The mean nearest-neighbour distance, Fermi velocity and density of states near the Fermi level of 9 crystals that contain platinum were calculated with SCAN by means of VASP. The values are reported in the table below. The column of mean atomic masses is derived from the formulae and does not depend on the calculations.

| crystal | structure | mean nearest-neighbour distance (Å) | mean atomic mass (u) | mean Fermi velocity (×10⁵ m/s) | DOS within 0.2 eV of the Fermi level (states/eV per atom) |
|---|---|---|---|---|---|
| HgPt3 | Cu3Au type | 2.8268 | 196 | 3.989 | 0.971 |
| LiIn2Pt | Heusler | 2.8017 | 108 | 12.221 | 0.218 |
| AuPt | P4/mmm | 2.7911 | 196 | 5.618 | 0.710 |
| LiZrPt2 | Heusler | 2.7417 | 122 | 8.668 | 0.412 |
| PtSb | NiAs type | 2.7351 | 158 | 8.070 | 0.402 |
| AlCu2Pt | P2/m | 2.5587 | 87 | 7.159 | 0.302 |
| NiPt | CsCl type | 2.5372 | 127 | 3.522 | 1.438 |
| PtSi | I-4m2 | 2.4538 | 112 | 8.170 | 0.416 |
| PdPtSi | half-Heusler | 2.4419 | 110 | 6.703 | 0.425 |

Among the crystals listed, NiPt has the highest density of states near the Fermi level, at 1.438 states/eV per atom, whereas the lowest density of states near the Fermi level, 0.218 states/eV per atom, belongs to LiIn2Pt. In general, a higher Fermi velocity is accompanied by a lower density of states near the Fermi level, although the relation is not strict. An exception is provided by LiZrPt2 and AlCu2Pt. The Fermi velocity is higher for LiZrPt2, at 8.668 ×10⁵ m/s compared with 7.159 ×10⁵ m/s, yet the density of states near the Fermi level of LiZrPt2 is higher, at 0.412 states/eV per atom compared with 0.302 states/eV per atom.